Crystals that contain tellurium: densities of states near the Fermi level

Using PBEsol+SOC as implemented in VASP 6.6.1, the densities of states near the Fermi level of 8 crystals that contain tellurium were calculated. The results are shown below. Structural relaxation had been done earlier, with PBEsol. The mean atomic mass is included for comparison. It follows from the formula and was not calculated.

| crystal | structure | mean atomic mass (u) | DOS within 0.2 eV of the Fermi level (states/eV per atom) |
|---|---|---|---|
| FeTe | rock salt | 92 | 2.23 |
| MnTe | zinc blende | 91 | 0.62 |
| SbTe3 | R3m | 126 | 0.59 |
| InTe3 | R3m | 124 | 0.59 |
| ZnTe | rock salt | 96 | 0.52 |
| AlTe | rock salt | 77 | 0.43 |
| SrReTeO6 | P312 | 55 | 0.43 |
| GaTe | rock salt | 99 | 0.38 |

Of all entries, GaTe has the lowest density of states near the Fermi level at 0.38 states/eV per atom, and FeTe the highest at 2.23 states/eV per atom. No clear connection between the density of states near the Fermi level and the mean atomic mass can be seen among these crystals.